For 7 single layers, we calculated the effective electron mass, band gap and effective hole mass with revTPSS, using VASP. The results are collected in the following table. All calculations start from structures relaxed beforehand with PBEsol.

| crystal | electron mass (mₑ) | band gap (eV) | hole mass (mₑ) |
|---|---|---|---|
| AlInSe2 | 0.596 | 2.12 | 3.098 |
| AlGa2In3Se6 | 0.194 | 2.09 | 2.703 |
| As2S3 | 0.869 | 2.16 | 0.625 |
| As4SeS5 | 0.790 | 2.02 | 0.526 |
| As4Se3S3 | 0.892 | 1.81 | 0.513 |
| As2Se2S | 0.828 | 1.70 | 0.390 |
| As2Se3 | 0.953 | 1.55 | 0.380 |

Crystals with a larger band gap mostly have a larger effective hole mass as well. An exception: As2S3 has a band gap of 2.16 eV and AlInSe2 one of 2.12 eV, so the band gap of As2S3 is larger. Even so, the effective hole mass of As2S3 (0.625 mₑ) is smaller than that of AlInSe2 (3.098 mₑ). Looking at the band gap column, the values range from 1.55 eV for As2Se3 up to 2.16 eV for As2S3.